Listed below are 7 point defects in crystals that contain oxygen together with their maximum gap near the Fermi level and change in volume per atom, each obtained from a PBEsol calculation in the unnamed code.

```
crystal    crystal structure                                                               defect  max. gap near the Fermi level (eV)  change in volume (%)
ZnO                      R3m                                                              6.25% N                                0.51                 -0.14
WO3                  P-42_1m                                                              8.33% F                                0.79                 -0.02
TiNiO3                   R-3                                           Cr-doped, cell of 40 atoms                                0.66                  0.15
TiO2                I4_1/amd                                                               10% Pd                                1.65                  0.55
Na3VO4                 I-42m  Hf-doped, +2.4% biaxial strain in the (001) plane, cell of 32 atoms                                3.77                  2.84
SrTiO3                I4/mcm                                           Cl-doped, cell of 40 atoms                                2.04                  3.20
ScFeBi2O6                 R3                                                             16.7% Cl                                0.99                 19.99
```

In terms of maximum gap near the Fermi level, Hf-doped Na3VO4 (3.77 eV) and ZnO with 6.25% N (0.51 eV) mark the two ends of the range. As a rule, though not without exceptions, the crystals with a larger change in volume per atom are also those with a larger maximum gap near the Fermi level. ScFeBi2O6 with 16.7% Cl and Hf-doped Na3VO4 illustrate an exception: the change in volume per atom of ScFeBi2O6 with 16.7% Cl (19.99 %) is larger than that of Hf-doped Na3VO4 (2.84 %), but the maximum gap near the Fermi level of ScFeBi2O6 with 16.7% Cl (0.99 eV) is smaller than that of Hf-doped Na3VO4 (3.77 eV).